Calculations with RPBE+D3, carried out in GPAW, provide the density, mean nearest-neighbour distance and band gap of the 13 crystals of two elements listed below. The mean atomic mass is included for reference. It is determined by the formula, not by the calculations.

| crystal | density (g/cm³) | mean nearest-neighbour distance (Å) | mean atomic mass (u) | band gap (eV) |
|---|---|---|---|---|
| SiC (zinc blende) | 3.2 | 1.897 | 20 | 1.4 |
| BP (R-3m) | 2.9 | 1.872 | 21 | 0.8 |
| InP (R-3m) | 4.6 | 2.405 | 73 | 0.6 |
| InSb (wurtzite) | 5.5 | 2.846 | 118 | 0.0 |
| CdTe (zinc blende) | 5.6 | 2.842 | 120 | 0.8 |
| B6P (R-3m) | 2.6 | 1.767 | 14 | 2.5 |
| In2Au (antifluorite) | 9.6 | 2.884 | 142 | 0.0 |
| GaSe (rock salt) | 5.9 | 2.758 | 74 | 0.0 |
| Li3N (P6_3/mmc) | 1.7 | 2.039 | 9 | 1.3 |
| InSe (P-6m2) | 5.3 | 2.680 | 97 | 0.3 |
| AlP (R-3m) | 2.3 | 2.314 | 29 | 0.7 |
| AgCl (rock salt) | 5.3 | 2.816 | 72 | 1.1 |
| Li3Bi (P6_3/mmc) | 4.7 | 2.736 | 57 | 0.4 |

- The largest mean nearest-neighbour distance in the table belongs to In2Au (2.884 Å). The smallest belongs to B6P (1.767 Å).
- The data indicate that mean nearest-neighbour distance and mean atomic mass tend to increase together. A larger mean nearest-neighbour distance is mostly accompanied by a higher mean atomic mass.
- This does not hold for AgCl and InSe. The mean nearest-neighbour distance is 2.816 Å for AgCl and 2.680 Å for InSe, whereas the mean atomic mass is 72 u for AgCl and 97 u for InSe, so that the mean atomic mass of AgCl is lower.
- Another case of this kind is found in Li3N and BP. The mean nearest-neighbour distance of Li3N, 2.039 Å, is larger than that of BP, 1.872 Å. Nevertheless, the mean atomic mass of Li3N (9 u) is lower than that of BP (21 u).